Density, band gap, formation energy and mean nearest-neighbour distance in a set of crystals that contain cadmium

The table below lists the density, band gap, formation energy and mean nearest-neighbour distance of 14 crystals that contain cadmium, as calculated with PBE in the unnamed plane-wave code.

| crystal | structure | density (g/cm³) | band gap (eV) | formation energy (eV/atom) | mean nearest-neighbour distance (Å) |
|---|---|---|---|---|---|
| CdSiO3 | Cm | 5.0 | 0.00 | −1.78 | 1.8119 |
| CdCu3Ge4O8 | Pm | 4.3 | 0.00 | −0.77 | 1.9048 |
| MgZn2CdO4 | Amm2 | 4.9 | 0.76 | −1.57 | 2.0113 |
| Zn2CdO3 | Cm | 5.9 | 0.23 | −1.25 | 2.0272 |
| Ca3CdCu2O6 | P2/m | 4.9 | 0.00 | −1.73 | 2.0732 |
| Tl2Cd2CuO6 | I4/mmm | 8.5 | 0.00 | −0.57 | 2.0995 |
| MgZnCd4O6 | P3m1 | 5.7 | 0.15 | −1.30 | 2.1015 |
| Be4CdCu | F-43m | 5.6 | 0.00 | 0.06 | 2.3479 |
| CdGeAs2 | Amm2 | 5.2 | 0.00 | −0.01 | 2.5180 |
| CdHg5Se5S | Pm | 7.1 | 0.00 | −0.27 | 2.6644 |
| Cd2TeSe | P-4m2 | 5.4 | 0.40 | −0.53 | 2.7447 |
| Zn2Cd4PdPt | Pmm2 | 10.2 | 0.00 | −0.20 | 2.8182 |
| CdTe | rock salt | 6.9 | 0.00 | −0.28 | 3.0626 |
| Cd2Bi | P-6m2 | 8.6 | 0.00 | 0.12 | 3.1543 |

A higher formation energy is usually accompanied by a larger mean nearest-neighbour distance in this table. An exception is Be4CdCu compared with CdTe. Its formation energy is higher: 0.06 eV/atom versus −0.28 eV/atom. Its mean nearest-neighbour distance is smaller: 2.3479 Å versus 3.0626 Å. Of all the entries, Cd2Bi shows the largest mean nearest-neighbour distance (3.1543 Å) and CdSiO3 the smallest (1.8119 Å). The densities here are likely slightly too low, since PBE usually gives volumes a little larger than measured.